### Transverse speed of sound and entropy at 298 K in a set of crystals that contain barium

The table lists 9 crystals that contain barium with their transverse speed of sound and entropy at 298 K, calculated with LDA in Quantum ESPRESSO.

| crystal | structure | transverse speed of sound (km/s) | entropy at 298 K (J/(K·mol of atoms)) |
|---|---|---|---|
| BaTe | rock salt | 1.882 | 49.13 |
| Ba2TeSe | P4/mmm | 2.004 | 47.65 |
| BaSe | rock salt | 2.151 | 44.80 |
| BaCl2 | fluorite | 1.914 | 39.20 |
| BaS | rock salt | 2.466 | 38.62 |
| BaO | rock salt | 2.549 | 35.09 |
| BaF2 | fluorite | 2.283 | 30.36 |
| BaSr3O4 | Pm-3m | 3.164 | 29.96 |
| BaZrO3 | I4/mcm | 3.676 | 24.67 |

The highest transverse speed of sound belongs to BaZrO3, at 3.676 km/s. The lowest belongs to BaTe, at 1.882 km/s. A higher entropy at 298 K tends to go with a lower transverse speed of sound in this table. For Ba2TeSe and BaCl2, the entropy at 298 K is 47.65 J/(K·mol of atoms) and 39.20 J/(K·mol of atoms), and the transverse speed of sound is 2.004 km/s and 1.914 km/s. Here the crystal with the higher entropy at 298 K has the higher transverse speed of sound, against the tendency.